## Results for crystals of four elements: minimum optical phonon frequency, volume per atom, elastic constant C11 and shear modulus

Calculated values of minimum optical phonon frequency, volume per atom, elastic constant C11 and shear modulus are given below for 15 crystals of four elements. All were obtained with PET-MAD-S 1.6 in UPET 0.3.1.

| crystal | structure | min. optical phonon at Γ (cm⁻¹) | volume per atom (Å³) | C11 (GPa) | shear modulus (GPa) |
|---|---|---|---|---|---|
| K2Cd2SbP | P3m1 | 21.98 | 34.80 | 60 | 10.72 |
| Mg2Zn3BeTe6 | P3m1 | 22.80 | 29.16 | 74 | 20.25 |
| AlInBiP | R3m | 54.24 | 28.47 | 77 | 22.58 |
| Sr6SiSN2 | P4/mmm | -64.28 | 26.30 | 100 | 28.56 |
| Al3In3Sb4N2 | P3m1 | 24.78 | 25.02 | 85 | 21.84 |
| Ca3BBr3N2 | R32 | 51.88 | 24.87 | 42 | 12.56 |
| BeAg2SnSe4 | I-42m | 46.72 | 24.48 | 64 | 19.33 |
| Cd3PtTeSe3 | P4/mmm | -53.17 | 22.79 | 136 | 27.44 |
| GaAuAsP | R3m | 63.07 | 21.97 | 106 | 26.13 |
| Sr2WMoO8 | I-4 | 84.54 | 14.62 | 123 | 33.25 |
| Ba2InSbO6 | P4/mmm | 86.68 | 14.46 | 275 | 80.87 |
| ScAl2In3N6 | P31m | 134.21 | 13.51 | 264 | 71.59 |
| Ti4AlSiN2 | P-6m2 | 117.41 | 12.78 | 272 | 114.96 |
| HfTiTaN3 | P3m1 | 95.14 | 10.63 | 379 | 120.04 |
| InBH4S | F-43m | 129.83 | 9.91 | 60 | 1.88 |

For HfTiTaN3, an elastic constant C11 of 379 GPa is obtained, the highest in the table. The lowest, 42 GPa, is obtained for Ca3BBr3N2. On the whole, the elastic constant C11 is higher where the shear modulus is higher, although the tendency is not strict. The tendency does not hold for Ca3BBr3N2 compared with InBH4S. With shear modulus values of 12.56 GPa and 1.88 GPa, their elastic constants C11 are 42 GPa and 60 GPa, so the elastic constant C11 of Ca3BBr3N2 is lower. In the table of phonon frequencies, negative values are used to denote imaginary frequencies. Where these appear, the structure is not stable in this form.